# Computed lattice parameter a, density of states near the Fermi level and c-axis product of resistivity and mean free path of crystals of space group P-3m1 that contain silicon

The table below lists the lattice parameter a, density of states near the Fermi level and c-axis product of resistivity and mean free path of 8 crystals of space group P-3m1 that contain silicon, calculated with r2SCAN in the unnamed code.

| crystal | a (Å) | DOS within 0.2 eV of the Fermi level (states/eV per atom) | c-axis product of resistivity and mean free path (×10⁻¹⁶ Ω m²) |
|---|---|---|---|
| LaSi2Ge2 | 4.3885 | 0.52 | 14.52 |
| YAl2Si2 | 4.1819 | 0.31 | 104.39 |
| Pd3Si2 | 4.0989 | 0.46 | 8.67 |
| Pt3Si2 | 4.0976 | 0.35 | 11.96 |
| Ir3Si2 | 3.9823 | 0.19 | 15.25 |
| Ru3Si2 | 3.9812 | 1.00 | 7.52 |
| Pt2Si3 | 3.9612 | 0.42 | 10.61 |
| AlCo2Si2 | 3.8935 | 0.28 | 20.76 |

Ru3Si2 has the highest density of states near the Fermi level in the table, 1.00 states/eV per atom, and Ir3Si2 the lowest, 0.19 states/eV per atom. Looking down the columns, the crystals with the higher density of states near the Fermi level usually have the smaller c-axis product of resistivity and mean free path. LaSi2Ge2 and Pt2Si3 go against this. The density of states near the Fermi level of LaSi2Ge2 is higher (0.52 states/eV per atom against 0.42 states/eV per atom), but its c-axis product of resistivity and mean free path is larger than that of Pt2Si3 (14.52 ×10⁻¹⁶ Ω m² against 10.61 ×10⁻¹⁶ Ω m²).